### Calculated surface energy and work function of films with (110) faces

The following table reports calculated surface energy and work function for 7 films with (110) faces. The calculations were made with PBE, and CP2K 2026.2 was used throughout.

| crystal | crystal structure | film | surface energy (J/m²) | work function (eV) |
|---|---|---|---|---|
| Hf3TiCN3(110) | P4mm | 9.0 Å | 1.510 | 2.502 |
| NaScPd2(110) | P4/mmm | 4.6 Å | 0.839 | 3.159 |
| Ti2Cd(110) | I4/mmm | 4.1 Å | 1.491 | 3.575 |
| Ta2W2Mo(110) | I4mm | 9.1 Å | 2.947 | 4.775 |
| TaW(110) | CsCl type | 11.5 Å | 2.927 | 4.897 |
| WMoSi4(110) | C2/m | 6.0 Å | 2.259 | 5.066 |
| AuPd(110) | P4/nmm | 6.1 Å | 1.306 | 5.182 |

Of the crystals in the table, Ta2W2Mo(110) has the highest surface energy, at 2.947 J/m², and NaScPd2(110) the lowest, at 0.839 J/m². Comparison of the work function with the surface energy reveals no consistent tendency in either direction.